### Crystals that contain cadmium and their calculated elastic constant C13 and Young's modulus

The table lists the elastic constant C13 and Young's modulus of 11 crystals that contain cadmium, as calculated with PET-OMAD-S in UPET.

| crystal | structure | C13 (GPa) | Young's modulus (GPa) |
|---|---|---|---|
| HgCdTe2 | P-4m2 | 35.2 | 30.54 |
| Zn3CdSe3S | R3m | 40.2 | 65.37 |
| Cd7Se2S5 | I-4m2 | 51.3 | 43.02 |
| Cd6Te2SeS3 | P3m1 | 36.7 | 40.59 |
| SrCd2Si2 | I4/mmm | 48.6 | 70.90 |
| Cs2CdSnCl6 | P4/mmm | 12.9 | 33.21 |
| Cd2TeSe | R3m | 30.8 | 37.33 |
| Ga2CdS4 | I-4 | 32.7 | 56.82 |
| HgCdTe2 | R3m | 27.4 | 28.89 |
| In2CdSe4 | I-4 | 23.1 | 40.55 |
| Zn5CdS6 | P3m1 | 43.5 | 77.89 |

Of all crystals listed, Zn5CdS6 has the highest Young's modulus (77.89 GPa), while HgCdTe2 (R3m) has the lowest (28.89 GPa). In most cases, the crystals with a higher Young's modulus are also those with a higher elastic constant C13. An exception is found in In2CdSe4 and HgCdTe2 (P-4m2): although the Young's modulus of In2CdSe4 is higher (40.55 GPa against 30.54 GPa), its elastic constant C13 is lower than that of HgCdTe2 (P-4m2) (23.1 GPa against 35.2 GPa). The tendency is also not followed by Zn3CdSe3S relative to Cd7Se2S5. At 65.37 GPa, the Young's modulus of Zn3CdSe3S is higher than that of Cd7Se2S5 (43.02 GPa), whereas the elastic constant C13 of Zn3CdSe3S, at 40.2 GPa, is lower than that of Cd7Se2S5, at 51.3 GPa. Averaged over the 4 crystals that contain tellurium, the Young's modulus is 34.34 GPa. For the remaining crystals the mean is 55.39 GPa.